## Computed mean nearest-neighbour distance, shear modulus, maximum zone-centre phonon frequency without LO shift and minimum optical phonon frequency, crystals of space group C2/m

Scope: 15 crystals of space group C2/m. Quantities: mean nearest-neighbour distance, shear modulus, maximum zone-centre phonon frequency without LO shift and minimum optical phonon frequency. Method: MACE-MPA-0, run in MACE.

| crystal | mean nearest-neighbour distance (Å) | shear modulus (GPa) | max. phonon at Γ, no LO shift (cm⁻¹) | min. optical phonon at Γ (cm⁻¹) |
|---|---|---|---|---|
| Ti2Nb5 | 2.82 | 20 | 173.2 | 63 |
| BaZrAl8 | 2.72 | 27 | 361.8 | 47 |
| AlInSe3 | 2.58 | 17 | 259.6 | -42 |
| Ni5Pt | 2.53 | 91 | 261.1 | 112 |
| Co4CuRu | 2.51 | 100 | 234.7 | 101 |
| Ni6Pt | 2.49 | 90 | 256.3 | 100 |
| VWSn2S8 | 2.44 | 24 | 317.3 | -93 |
| Co3RuSi8 | 2.33 | 37 | 355.6 | 58 |
| TaNb5N6 | 2.21 | 160 | 511.7 | 101 |
| Sc5Ga2N7 | 2.19 | 118 | 610.3 | 84 |
| Mo6C5 | 2.04 | 106 | 707.9 | 105 |
| Co4NiPdGe2O8 | 1.97 | 61 | 689.6 | -114 |
| ZrV3O8 | 1.94 | 91 | 773.4 | -151 |
| MnGa2FeF10 | 1.92 | 39 | 596.6 | 40 |
| Al2FeB6 | 1.90 | 85 | 790.8 | -74 |

- Sorting by maximum zone-centre phonon frequency without LO shift shows a tendency: a higher maximum zone-centre phonon frequency without LO shift is usually paired with a smaller mean nearest-neighbour distance.
- BaZrAl8 departs from the tendency relative to Ni6Pt: a higher maximum zone-centre phonon frequency without LO shift (361.8 cm⁻¹ against 256.3 cm⁻¹) with a larger mean nearest-neighbour distance (2.72 Å against 2.49 Å).
- Of all entries, Al2FeB6 has the highest maximum zone-centre phonon frequency without LO shift (790.8 cm⁻¹). The lowest belongs to Ti2Nb5 (173.2 cm⁻¹).

Convention for the table: an imaginary phonon frequency is reported as a negative number. Its presence means the structure, in this form, is not stable.